**Defect formation energy, maximum shift of a host atom and outward shift of the neighbours of point defects in crystals that contain tellurium**

The table lists the defect formation energy, maximum shift of a host atom and outward shift of the neighbours of 7 point defects in crystals that contain tellurium, calculated with PBE+D3 in CP2K.

| crystal | crystal structure | defect | defect formation energy (eV) | max. shift of a host atom (Å) | mean outward shift of neighbours (Å) |
|---|---|---|---|---|---|
| Sb2Te3 | R-3m | Sb-on-Te antisite (6-fold site), +2% biaxial strain in the (0001) plane, cell of 35 atoms | 1.0 | 0.1 | -0.069 |
| InSb3Te6 | R3m | Sb vacancy (site 3 of 3), cell of 29 atoms | 1.7 | 0.2 | -0.033 |
| Sb2Te2S | P1 | Te-on-Sb antisite (site 3 of 6), cell of 30 atoms | 0.9 | 0.2 | 0.051 |
| Sn2TeSeS2 | P3m1 | Te vacancy, cell of 23 atoms | 0.4 | 0.4 | -0.067 |
| Sn2TeS3 | P3m1 | S-on-Sn antisite (next to 6 S), cell of 24 atoms | 2.6 | 0.4 | -0.024 |
| In2TeC | R3m | In vacancy (3-fold site), −1% biaxial strain in the (0001) plane, cell of 27 atoms | 3.4 | 0.5 | 0.486 |
| TeO2 | P4_32_12 | Te vacancy, cell of 23 atoms | 6.4 | 0.8 | 0.483 |

The Te vacancy in TeO2 has the highest defect formation energy in the table, 6.4 eV, and the Te vacancy in Sn2TeSeS2 the lowest, 0.4 eV. A larger outward shift of the neighbours mostly goes with a higher defect formation energy in this table.

The tendency does not hold for the Te-on-Sb antisite in Sb2Te2S and the Sb vacancy in InSb3Te6: the Te-on-Sb antisite in Sb2Te2S has the larger outward shift of the neighbours, 0.051 Å against -0.033 Å, but a lower defect formation energy, 0.9 eV against 1.7 eV. The outward shift of the neighbours of the In vacancy in In2TeC (0.486 Å) is close to that of the Te vacancy in TeO2 (0.483 Å). Their defect formation energy, however, differs clearly: 3.4 eV for the In vacancy in In2TeC, 6.4 eV for the Te vacancy in TeO2.